Crystals that contain hydrogen: band gaps

For 8 crystals that contain hydrogen, the band gaps were calculated at the PBE level using Quantum ESPRESSO. The results are collected in the following table. The crystal structures were relaxed beforehand with PBEsol. The mean atomic mass follows from the formula alone and is not computed.

```json
[
  {"crystal": "NaH2ClO", "structure": "Cmcm", "band gap (eV)": 5.23, "mean atomic mass (u)": 15.3},
  {"crystal": "NaAgB2H8", "structure": "P3m1", "band gap (eV)": 3.51, "mean atomic mass (u)": 13.4},
  {"crystal": "CuAgB2H8", "structure": "P3m1", "band gap (eV)": 2.61, "mean atomic mass (u)": 16.8},
  {"crystal": "Mg3CdH8", "structure": "Cmmm", "band gap (eV)": 2.31, "mean atomic mass (u)": 16.1},
  {"crystal": "Ba2PtH6", "structure": "Cmce", "band gap (eV)": 1.62, "mean atomic mass (u)": 52.9},
  {"crystal": "InBiH6", "structure": "P4/mmm", "band gap (eV)": 0.00, "mean atomic mass (u)": 41.2},
  {"crystal": "LiNi2Ag3H4", "structure": "Amm2", "band gap (eV)": 0.00, "mean atomic mass (u)": 45.2},
  {"crystal": "Li2AgHF2", "structure": "P-3m1", "band gap (eV)": 0.00, "mean atomic mass (u)": 26.8}
]
```

In general, the larger the band gap, the lower the mean atomic mass, although the trend is not strict. The trend does not hold for every pair. Ba2PtH6 has the larger band gap (1.62 eV against 0.00 eV), yet its mean atomic mass is higher than that of InBiH6 (52.9 u against 41.2 u).